## Point defects in crystals that contain magnesium: distance to the site's neighbours and change in volume per atom

This table covers 11 point defects in crystals that contain magnesium. Its columns give the distance to the site's neighbours and change in volume per atom, computed with PBE using SIESTA 5.4.2.

```
crystal     crystal structure                                             defect  mean distance to neighbours (Å)  change in volume (%)
MgO                  wurtzite                         Ga-doped, cell of 36 atoms                           1.9582                   1.4
MgZn3O4                  Pmm2                                            6.25% N                           2.0164                   0.4
Y2MgGe2                P4/mbm                                           12.5% Si                           2.4995                  −0.5
Mg2PBr                     Cm  11.1% Se, −3% biaxial strain in the (11-20) plane                           2.6207                   0.8
MgCuPI                   Pmm2                                           12.5% Te                           2.7444                   2.1
MgCd2S3                Pmn2_1                                           8.33% Sb                           2.7868                   2.7
Li3Mg3Hg2               P-6m2                         Cu-doped, cell of 24 atoms                           2.9252                  −1.7
Mg                        hcp                                           6.25% Ag                           3.1056                  −2.9
SrCa2MgPb2             Pmn2_1                                           12.5% Ga                           3.1102                  −0.9
NaLaMg4Bi4               P2/m                                           6.25% Te                           3.1978                   0.0
Ba4MgZnAs4               I222                                           12.5% Cs                           3.6050                   1.6
```

For these crystals, the change in volume per atom and the distance to the site's neighbours show no clear link.